## Maximum gap near the Fermi level and substitution energy for a set of point defects in crystals that contain tellurium

For 7 point defects in crystals that contain tellurium, the maximum gap near the Fermi level and substitution energy were calculated with r2SCAN using GPAW 26.7.0. The results are given in the table.

```
crystal   crystal structure                      defect  max. gap near the Fermi level (eV)  substitution energy (eV)
Cs2TeCl6              Fm-3m  Bi-doped, cell of 36 atoms                               2.705                    -0.572
LiInTe2               I-42d  Ga-doped, cell of 32 atoms                               1.933                     0.161
ZnTe            zinc blende  As-doped, cell of 32 atoms                               1.801                     1.213
PbTe              rock salt  Se-doped, cell of 32 atoms                               0.825                    -0.206
Cd3Te2Se               P3m1  As-doped, cell of 36 atoms                               0.779                     2.027
GaAgTe2               I-42d  In-doped, cell of 32 atoms                               0.700                    -0.057
GeSnTeS                 R3m  Se-doped, cell of 28 atoms                               0.579                    -0.287
```

Sorting the crystals by maximum gap near the Fermi level does not produce any clear ordering in substitution energy. With 2.705 eV, the maximum gap near the Fermi level of Bi-doped Cs2TeCl6 is the largest in the set. With 0.579 eV, that of Se-doped GeSnTeS is the smallest.

Only neutral defects are considered, with the pure elements as reservoirs for the exchanged atoms.